We run PBE calculations in the unnamed plane-wave code on 11 crystals that contain sulfur and collect their volumes per atom in the table below. We work out the mean atomic mass from the formula, so it isn't a result of the calculations.

| crystal | mean atomic mass (u) | volume per atom (Å³) |
|---|---|---|
| Co2S (P6/mmm) | 50 | 13.0 |
| BeCdS3 (R-3c) | 44 | 17.0 |
| NaS3 (Cu3Au type) | 30 | 17.6 |
| Zn4S (P4/mmm) | 59 | 19.6 |
| Hf7S (P-3m1) | 160 | 21.6 |
| BiSbS4 (I4_1/a) | 76 | 25.0 |
| ScGa5S (P4mm) | 61 | 25.9 |
| Y2GeS4 (spinel) | 54 | 26.0 |
| Al3S4I (Pm) | 42 | 26.1 |
| Ga2SeS2 (P4/mmm) | 57 | 27.4 |
| In2SiS5 (F-43m) | 52 | 35.9 |

If we scan the volume per atom column, In2SiS5 comes out on top and Co2S ends up at the bottom. Sorting by volume per atom doesn't sort the crystals by mean atomic mass in any clear way.